### Crystals of space group Ima2: lattice parameter a and Young's modulus

For 9 crystals of space group Ima2, we calculated the lattice parameter a and Young's modulus. The calculations used SevenNet-0 and were carried out in SevenNet 0.13.0. The calculations did not produce the mean atomic mass. It follows from the formula of each crystal.

```
crystal     mean atomic mass (u)  a (Å)  Young's modulus (GPa)
ZnCuO2                      40.2  6.492                  66.18
MgZn2CdO4                   41.4  6.713                  79.35
Al3BSbAs3                   54.8  7.855                  74.93
GeSnSeS3                    61.1  7.606                  45.82
Al2SbAs                     62.7  8.440                  58.42
Al3InSbAs3                  67.8  8.429                  60.22
PtSnSeS3                    81.5  7.634                  34.40
GaInSb2                    107.0  9.104                  34.78
HgSnTeSe                   131.5  7.303                  14.36
```

Of all the crystals here, MgZn2CdO4 has the highest Young's modulus, at 79.35 GPa. HgSnTeSe has the lowest, at 14.36 GPa. In most cases, the crystals with the higher mean atomic mass show the lower Young's modulus. The tendency does not hold for Al3InSbAs3 and GeSnSeS3. Of the two, Al3InSbAs3 has the higher mean atomic mass, at 67.8 u compared with 61.1 u. But its Young's modulus of 60.22 GPa is higher than the 45.82 GPa of GeSnSeS3. Among the crystals, 3 contain selenium. Their mean Young's modulus is 31.53 GPa, compared with 62.31 GPa for the others.